# Calculated band gaps on the k-point mesh of crystals of four elements

For 17 crystals of four elements, band gaps on the k-point mesh were computed. The method was PBE+U, and the program was VASP. The table shows the results. Zero stands for any gap under 0.1 eV. No calculation is needed for the mean atomic mass. The formula gives it.

```json
[
  {"crystal": "SrGd2Ga3Ag8", "structure": "C2/m", "mean atomic mass (u)": 105.3, "gap on the k-point mesh (eV)": 0.00},
  {"crystal": "Ba3LaNiO6", "structure": "R-3c", "mean atomic mass (u)": 64.1, "gap on the k-point mesh (eV)": 0.00},
  {"crystal": "ZrMn4Pb5O15", "structure": "Pmm2", "mean atomic mass (u)": 63.5, "gap on the k-point mesh (eV)": 0.00},
  {"crystal": "La4ZnCoO8", "structure": "Cmmm", "mean atomic mass (u)": 57.7, "gap on the k-point mesh (eV)": 1.08},
  {"crystal": "Ba3Ni2Ge4O14", "structure": "C2", "mean atomic mass (u)": 45.4, "gap on the k-point mesh (eV)": 0.77},
  {"crystal": "V2InSbO6", "structure": "P1", "mean atomic mass (u)": 43.4, "gap on the k-point mesh (eV)": 0.00},
  {"crystal": "CoNiSnO4", "structure": "Imma", "mean atomic mass (u)": 42.9, "gap on the k-point mesh (eV)": 1.05},
  {"crystal": "Sr4V2NiO10", "structure": "I4/mmm", "mean atomic mass (u)": 39.5, "gap on the k-point mesh (eV)": 0.00},
  {"crystal": "FeAg2Si2O6", "structure": "Fdd2", "mean atomic mass (u)": 38.5, "gap on the k-point mesh (eV)": 1.28},
  {"crystal": "YFeGe2O7", "structure": "C2/m", "mean atomic mass (u)": 36.5, "gap on the k-point mesh (eV)": 2.98},
  {"crystal": "Ca2Cr2GeO7", "structure": "P-42_1m", "mean atomic mass (u)": 30.7, "gap on the k-point mesh (eV)": 1.19},
  {"crystal": "SrMn2Al2O7", "structure": "C2/c", "mean atomic mass (u)": 30.3, "gap on the k-point mesh (eV)": 0.78},
  {"crystal": "Na2V3MnO8", "structure": "R3c", "mean atomic mass (u)": 27.3, "gap on the k-point mesh (eV)": 1.80},
  {"crystal": "Li4Fe2Cu2O7", "structure": "C2/c", "mean atomic mass (u)": 25.2, "gap on the k-point mesh (eV)": 0.46},
  {"crystal": "VCoP2O8", "structure": "P2_1/m", "mean atomic mass (u)": 25.0, "gap on the k-point mesh (eV)": 1.16},
  {"crystal": "NaNiSiO4", "structure": "P2_12_12_1", "mean atomic mass (u)": 24.8, "gap on the k-point mesh (eV)": 1.76},
  {"crystal": "Na2FeP2O7", "structure": "P-42_1m", "mean atomic mass (u)": 23.0, "gap on the k-point mesh (eV)": 3.57}
]
```

Of the crystals in the table, 3 contain sodium. Mean band gap on the k-point mesh of this group: 2.38 eV. Mean band gap on the k-point mesh of the others: 0.77 eV. A higher mean atomic mass mostly goes with a smaller band gap on the k-point mesh. Compare FeAg2Si2O6 and Li4Fe2Cu2O7. For FeAg2Si2O6, the mean atomic mass is 38.5 u, for Li4Fe2Cu2O7 it is 25.2 u. So the mean atomic mass of FeAg2Si2O6 is higher. But the band gap on the k-point mesh of FeAg2Si2O6, 1.28 eV, is larger than that of Li4Fe2Cu2O7, 0.46 eV. YFeGe2O7 and VCoP2O8 form a further exception. YFeGe2O7 has the higher mean atomic mass (36.5 u, with 25.0 u for VCoP2O8). Its band gap on the k-point mesh is nevertheless larger (2.98 eV, with 1.16 eV for VCoP2O8). These calculations do not show whether all of these crystals can be made. Some exist only on paper.